# Calculated work function and net spin moment per atom for films with (11-20) faces

Here are 16 films with (11-20) faces. The work function and net spin moment per atom in each row come from PBE calculations run in Quantum ESPRESSO.

| crystal | crystal structure | film | work function (eV) | net moment per atom (μB) |
|---|---|---|---|---|
| FeSe(11-20) | NiAs type | 3.8 Å | 5.322 | 1.87 |
| MnCu(11-20) | R-3m | 6.4 Å | 4.021 | 1.86 |
| MnBi(11-20) | NiAs type | 8.6 Å | 4.136 | 1.80 |
| Mn2BiSb(11-20) | P-6m2 | 4.2 Å | 4.318 | 1.64 |
| MnFeTe2(11-20) | P-3m1 | 6.2 Å | 4.486 | 1.63 |
| MnCoGe(11-20) | P6_3/mmc | 6.1 Å | 4.649 | 1.29 |
| MnCdTe2(11-20) | P-3m1 | 6.4 Å | 4.880 | 1.21 |
| MnAlNi(11-20) | P6_3/mmc | 8.3 Å | 4.715 | 1.15 |
| CoPd(11-20) | R-3m | 9.4 Å | 4.424 | 1.12 |
| MnCuSe2(11-20) | R-3m | 5.6 Å | 4.435 | 1.02 |
| CoNiRu(11-20) | P3m1 | 6.5 Å | 4.486 | 0.85 |
| Ni(11-20) | hcp | 3.7 Å | 4.473 | 0.77 |
| TiIn(11-20) | WC type | 7.7 Å | 3.713 | 0.25 |
| NiCu(11-20) | R-3m | 6.3 Å | 4.547 | 0.21 |
| TiMo2N3(11-20) | – | 9 Å, Ti at the surface | 3.740 | 0.09 |
| TiInAs2(11-20) | P3m1 | 8.4 Å | 4.702 | 0.07 |

No clear link between the work function and the net spin moment per atom shows up in these rows.